### Comparison of maximum atomic spin moment and maximum gap near the Fermi level across point defects in crystals that contain oxygen

The following values of maximum atomic spin moment and maximum gap near the Fermi level were computed for 15 point defects in crystals that contain oxygen. All calculations were performed with vdW-DF2 in SIESTA. Before the values were computed, the structures were relaxed with PBE.

```
crystal    crystal structure                                      defect  max. spin moment of an atom (μB)  max. gap near the Fermi level (eV)
ZnCdO2                  P3m1                Cd vacancy, cell of 35 atoms                             0.360                               0.249
Mg2ZnCdO4               P4mm                  Cu-doped, cell of 32 atoms                             0.510                               0.436
MgZn2CdO4               Amm2                                      25% Ag                             0.302                               0.460
AlInCdO4                Imma                  Cu-doped, cell of 28 atoms                             0.554                               0.769
BaZrO3      cubic perovskite                  Fe-doped, cell of 40 atoms                             3.341                               0.900
BiFeO3                   R3c                  La-doped, cell of 30 atoms                             3.893                               1.133
Li2NbSbO6                R-3                Sb vacancy, cell of 39 atoms                             0.972                               1.433
NaMnO2                  P2/c            O interstitial, cell of 33 atoms                             3.421                               1.443
V2ZnO6                    C2   O vacancy (site 2 of 3), cell of 35 atoms                             0.926                               1.657
HfTiO4                    Cm                                     4.17% N                             0.715                               1.683
Si3GeO8                 Cmmm                                     6.25% N                             0.809                               1.722
Y2SiGeO7                  Cm                  Cl-doped, cell of 33 atoms                             0.385                               1.927
TiSiO4                    P2                  Sb-doped, cell of 36 atoms                             0.333                               2.076
LaYNb2O8                  C2                   N-doped, cell of 24 atoms                             0.706                               2.260
Al2GaInO6                 Cm  Al vacancy (6-fold site), cell of 29 atoms                             0.689                               2.341
```

At one end of the range lies the Al vacancy in Al2GaInO6, whose maximum gap near the Fermi level of 2.341 eV is the largest in the table. At the other end lies the Cd vacancy in ZnCdO2, with 0.249 eV. For the crystals listed here, the maximum atomic spin moment cannot be predicted from the maximum gap near the Fermi level in any clear way. The crystals the Sb vacancy in Li2NbSbO6 and the O interstitial in NaMnO2 have nearly the same maximum gap near the Fermi level (1.433 eV and 1.443 eV), yet their values of maximum atomic spin moment differ clearly: 0.972 μB against 3.421 μB.